**Computed band gaps for a set of crystals of space group P1**

For 15 crystals of space group P1, the band gaps are given in the following table. The values were obtained from calculations with PW91 in GPAW 26.7.0. Before these calculations, the crystal structures had been relaxed with PBE. The mean atomic mass is not calculated in the same way as the other columns. It is obtained from the formula alone.

| crystal | band gap (eV) | mean atomic mass (u) |
|---|---|---|
| SiGeN2O | 3.54 | 29 |
| ScAlBr5Cl | 1.99 | 63 |
| Al3GaIn2N6 | 1.90 | 39 |
| Pd4BiAs2PBr4 | 0.00 | 95 |
| ZrHfTi2S8 | 0.56 | 52 |
| ZrHf2SnSe8 | 0.23 | 100 |
| Mg2Zn2TeSeS2 | 1.43 | 56 |
| MgZnGeSnN4 | 1.21 | 42 |
| Sr4Hf4Pb4BiAs | 0.00 | 156 |
| MgZn3Ge2Sn2N8 | 0.98 | 45 |
| Al3Ga2InN6 | 2.28 | 35 |
| Li2CuWMoO8 | 0.45 | 37 |
| Mg3ZnGe2Sn2N8 | 1.37 | 40 |
| Al4Sb2AsP | 0.81 | 57 |
| Si2GeSnO8 | 3.11 | 31 |

- The 3 crystals that contain hafnium have a mean band gap of 0.26 eV. For the others, a mean of 1.59 eV is found.
- In general, the mean atomic mass tends to be lower where the band gap is larger. This is a tendency, not a strict rule.
- An exception to this tendency is formed by ScAlBr5Cl and Li2CuWMoO8. The band gap of ScAlBr5Cl is larger (1.99 eV against 0.45 eV), yet its mean atomic mass (63 u) is higher than that of Li2CuWMoO8 (37 u).